## Maximum zone-centre phonon frequency without LO shift and mean nearest-neighbour distance across crystals that contain chlorine

For 11 crystals that contain chlorine, maximum zone-centre phonon frequency without LO shift and mean nearest-neighbour distance were calculated with PET-OMAD-S using UPET. The results are tabulated below.

| crystal | structure | max. phonon at Γ, no LO shift (cm⁻¹) | mean nearest-neighbour distance (Å) |
|---|---|---|---|
| Rb2TeCl6 | Fm-3m | 285.65 | 2.7845 |
| K2TeCl6 | Fm-3m | 291.87 | 2.7712 |
| Cd2SbCl | R3m | 188.07 | 2.7405 |
| Ca6Bi3Br2Cl | P31m | 214.22 | 2.9403 |
| Rb2ScTlCl6 | P4/mmm | 369.82 | 2.7671 |
| Na2ScTlCl6 | P4/mmm | 358.59 | 2.7041 |
| TaGeP2Cl | Ima2 | 481.20 | 2.3759 |
| CsKNaYCl6 | F-43m | 288.35 | 2.8378 |
| CaCl2 | Pbcn | 249.20 | 2.7119 |
| Li2AuCl3 | P-3m1 | 383.67 | 2.5754 |
| Cs2Au2Br3Cl3 | Fmm2 | 329.40 | 2.6581 |

The maximum zone-centre phonon frequency without LO shift and the mean nearest-neighbour distance largely run against each other: a higher maximum zone-centre phonon frequency without LO shift usually comes with a smaller mean nearest-neighbour distance. One exception is CsKNaYCl6 compared with Cd2SbCl: its maximum zone-centre phonon frequency without LO shift is higher (288.35 cm⁻¹ against 188.07 cm⁻¹), but its mean nearest-neighbour distance is larger (2.8378 Å against 2.7405 Å). Ca6Bi3Br2Cl has the largest mean nearest-neighbour distance in the table, 2.9403 Å. The smallest mean nearest-neighbour distance, 2.3759 Å, belongs to TaGeP2Cl.